Below you will find 13 crystals that contain tantalum. Their formation energy and mean nearest-neighbour distance were calculated with LDA, and SIESTA was the program used.

```
crystal      structure  formation energy (eV/atom)  mean nearest-neighbour distance (Å)
Ta2NbMoS8        P-6m2                      −1.287                                 2.43
CaMg14Ta         P-6m2                       0.123                                 3.01
Ta2Nb2VMoN6        P-6                      −1.545                                 2.04
TaPt2Te2Se4       C2/m                      −0.286                                 2.59
TaNbMo2As8          Cm                      −0.403                                 2.57
Ta2W2TeSe7          Cm                      −0.619                                 2.56
TaRh            P4/mmm                      −0.488                                 2.75
TaAl              R-3m                      −0.055                                 2.84
ZrTaCN             R3m                      −1.493                                 2.21
Ta3Nb3P2N4          P1                      −1.228                                 2.25
YTaO4             C2/c                      −3.845                                 1.95
Ta2W2CN3            Cm                      −0.694                                 1.96
TaNbW2S8          Pmm2                      −1.212                                 2.42
```

A quick scan shows that the formation energy ranges from −3.845 eV/atom for YTaO4 up to 0.123 eV/atom for CaMg14Ta. One trend stands out: when the formation energy is higher, the mean nearest-neighbour distance is in most cases larger too. Looking closely, Ta2W2CN3 and Ta2NbMoS8 do not fit the pattern. The formation energy is −0.694 eV/atom for Ta2W2CN3 and −1.287 eV/atom for Ta2NbMoS8, while the mean nearest-neighbour distance is 1.96 Å for Ta2W2CN3 and 2.43 Å for Ta2NbMoS8, so the mean nearest-neighbour distance of Ta2W2CN3 is smaller.